# Computed density and volume per atom for a set of crystals of space group Fmm2 that contain nitrogen

For 14 crystals of space group Fmm2 that contain nitrogen we collect here the density and volume per atom, obtained from calculations with MACE-MPA-0 in MACE. The mean atomic mass is not a result of the calculations. It follows directly from the chemical formula.

| crystal | mean atomic mass (u) | density (g/cm³) | volume per atom (Å³) |
|---|---|---|---|
| Ta5V3N8 | 73 | 11.91 | 10.2 |
| Ti2W2C3N | 64 | 10.34 | 10.3 |
| Ta2W2CN3 | 98 | 15.61 | 10.4 |
| Nb2W2C3N | 75 | 11.57 | 10.8 |
| TaNb3N4 | 64 | 9.80 | 10.9 |
| Sc4AlGaIn2N8 | 39 | 5.70 | 11.3 |
| Nb4C3N | 53 | 7.57 | 11.6 |
| Lu3GeN3O2 | 75 | 10.35 | 12.0 |
| Y3GeN3O2 | 46 | 5.80 | 13.1 |
| Al2Ga2PN3 | 33 | 4.20 | 13.2 |
| La3GeN3O2 | 63 | 6.98 | 14.9 |
| Rb2Ti2Cu2PN3 | 47 | 4.09 | 18.9 |
| Al8SbAs4PN2 | 44 | 3.68 | 19.6 |
| Rb2Ti2Cu2P3N | 50 | 3.56 | 23.3 |

The volume per atom spans a range from 10.2 Å³ for Ta5V3N8 to 23.3 Å³ for Rb2Ti2Cu2P3N. The volume per atom and the density broadly run against each other: where the volume per atom is larger, the density is usually lower. One exception is Nb2W2C3N: its volume per atom of 10.8 Å³ is larger than that of Ti2W2C3N (10.3 Å³), but its density, 11.57 g/cm³, is higher than the 10.34 g/cm³ of Ti2W2C3N. The atoms of Nb2W2C3N take up more room than those of Ti2W2C3N, yet Nb2W2C3N is the denser crystal. This is because its atoms are heavier on average: 75 u for Nb2W2C3N against 64 u for Ti2W2C3N. Although Ti2W2C3N and Ta2W2CN3 share nearly the same volume per atom (10.3 Å³ versus 10.4 Å³), they differ clearly in density, at 10.34 g/cm³ and 15.61 g/cm³. If we separate out the 4 crystals that contain phosphorus, their mean volume per atom comes to 18.8 Å³, while the rest average 11.6 Å³.

A word of caution is in order. Such calculations do not establish that all of these crystals can be made, and some exist only on paper.